### Results for crystals that contain silicon: mean nearest-neighbour distance and Poisson's ratio

We calculated the mean nearest-neighbour distance and Poisson's ratio of 9 crystals that contain silicon with MACE-MPA-0 as implemented in MACE 0.3.16, and the values are collected in the table. The mean atomic mass column was determined from the composition alone and did not depend on the calculations.

<table>
<tr><th>crystal</th><th>structure</th><th>mean nearest-neighbour distance (Å)</th><th>mean atomic mass (u)</th><th>Poisson's ratio</th></tr>
<tr><td>ZrSi2GeN4O2</td><td>P1</td><td>1.7267</td><td>31</td><td>0.28</td></tr>
<tr><td>ZrHfTiSiO8</td><td>I-4m2</td><td>1.8004</td><td>39</td><td>0.34</td></tr>
<tr><td>Hf2SiN4</td><td>Cc</td><td>1.8740</td><td>63</td><td>0.28</td></tr>
<tr><td>SiGe3Sn4N8</td><td>P1</td><td>1.8966</td><td>52</td><td>0.27</td></tr>
<tr><td>CoNiRuSi6</td><td>I4mm</td><td>2.3483</td><td>43</td><td>0.40</td></tr>
<tr><td>NiPdPt2Si4</td><td>Pm</td><td>2.3859</td><td>83</td><td>0.32</td></tr>
<tr><td>ZrNiPtSi2</td><td>I-4m2</td><td>2.4533</td><td>80</td><td>0.32</td></tr>
<tr><td>Ta5Nb5Si6</td><td>I-4</td><td>2.5644</td><td>96</td><td>0.28</td></tr>
<tr><td>SrSi2</td><td>R-3m</td><td>2.7113</td><td>48</td><td>0.25</td></tr>
</table>

The mean nearest-neighbour distance and the Poisson's ratio did not show any consistent trend with respect to each other in this set. Of the crystals in the table, CoNiRuSi6 had the highest Poisson's ratio (0.40) and SrSi2 the lowest Poisson's ratio (0.25).